We calculated the density, Young's modulus, mean nearest-neighbour distance and Poisson's ratio of 10 crystals that contain oxygen with MACE-MPA-0+D3(BJ) in MACE 0.3.16, and the results are listed below.

| crystal | structure | density (g/cm³) | Young's modulus (GPa) | mean nearest-neighbour distance (Å) | Poisson's ratio |
|---|---|---|---|---|---|
| SrCaLi8B4O12 | P2/m | 2.6 | 88.01 | 1.646 | 0.319 |
| La2Si2O7 | P2_1/m | 4.6 | 110.18 | 1.765 | 0.306 |
| ErYV2O8 | I-4 | 5.6 | 154.38 | 1.853 | 0.324 |
| ScTaN2O | Cmmm | 5.6 | 80.74 | 1.946 | 0.402 |
| MgScGaO4 | R3m | 4.2 | 170.93 | 1.979 | 0.323 |
| Sc2ZnO4 | spinel | 4.3 | 188.94 | 2.055 | 0.314 |
| SrTiO3 | R3m | 5.1 | 192.97 | 2.067 | 0.274 |
| La4C4S3O | Cm | 4.7 | 55.63 | 2.157 | 0.375 |
| BaCaSn2O6 | P4/mmm | 6.2 | 211.99 | 2.205 | 0.263 |
| Ba3Zr2SnO9 | P4/mmm | 6.4 | 217.93 | 2.269 | 0.255 |

On the whole, crystals with a higher Young's modulus have a lower Poisson's ratio, though not every pair follows this. Not all crystals follow this pattern. The Young's modulus is higher for ErYV2O8 (154.38 GPa) than for SrCaLi8B4O12 (88.01 GPa), whereas the Poisson's ratio of ErYV2O8 (0.324) is higher than that of SrCaLi8B4O12 (0.319). Looking down the Young's modulus column, the largest value belongs to Ba3Zr2SnO9 (217.93 GPa) and the smallest to La4C4S3O (55.63 GPa).